### Table of crystals that contain indium with mean nearest-neighbour distance, elastic constant C12 and elastic constant C33

The numbers below are calculated, not measured: mean nearest-neighbour distance, elastic constant C12 and elastic constant C33 for 19 crystals that contain indium, obtained with MACE-MPA-0+D3(BJ) in MACE 0.3.16.

```
crystal,structure,mean nearest-neighbour distance (Å),C12 (GPa),C33 (GPa)
RbInH4,I-4m2,1.97,16,32
Ga3In5S8,P3m1,2.47,25,46
Ga3In5Se8,P3m1,2.60,27,47
GaIn3S4,P3m1,2.49,28,64
Li4Ga3InSe8,R3m,2.41,29,67
In5SbAs4,R3m,2.67,40,90
LiInS2,R-3m,2.62,47,96
ScGaIn2As4,P3m1,2.58,47,114
YInN2,P-4m2,2.22,59,122
InAgPt3O8,R3m,2.07,122,135
Ga5InAs6,P3m1,2.48,53,148
ScInO3,R-3c,2.07,190,160
YInCO,P6_3mc,2.24,95,167
ScZn3InO6,R3m,2.01,136,207
AlInO3,R3m,1.99,201,230
Sr2InSbO6,P4/mmm,2.16,64,234
Al3InO6,R-3,1.89,118,294
Y2AlInN4,R3m,2.28,138,364
Sc2Al2InN5,I4/mmm,2.01,90,390
```

In this set, Sc2Al2InN5 has the highest elastic constant C33, 390 GPa, and RbInH4 the lowest, 32 GPa. There is a general tendency for the elastic constant C33 to be higher when the elastic constant C12 is higher, but it is a tendency, not a strict rule. Compare ScInO3 with Sc2Al2InN5. Although ScInO3 has the higher elastic constant C12, 190 GPa against 90 GPa, its elastic constant C33 of 160 GPa is lower than that of Sc2Al2InN5, 390 GPa. Compare ScZn3InO6 and Y2AlInN4. Their elastic constant C12 is almost equal, 136 GPa and 138 GPa, while the elastic constant C33 is 207 GPa for ScZn3InO6 and 364 GPa for Y2AlInN4. The mean elastic constant C33 is 320 GPa for the 4 crystals that contain aluminium and 115 GPa for all the others.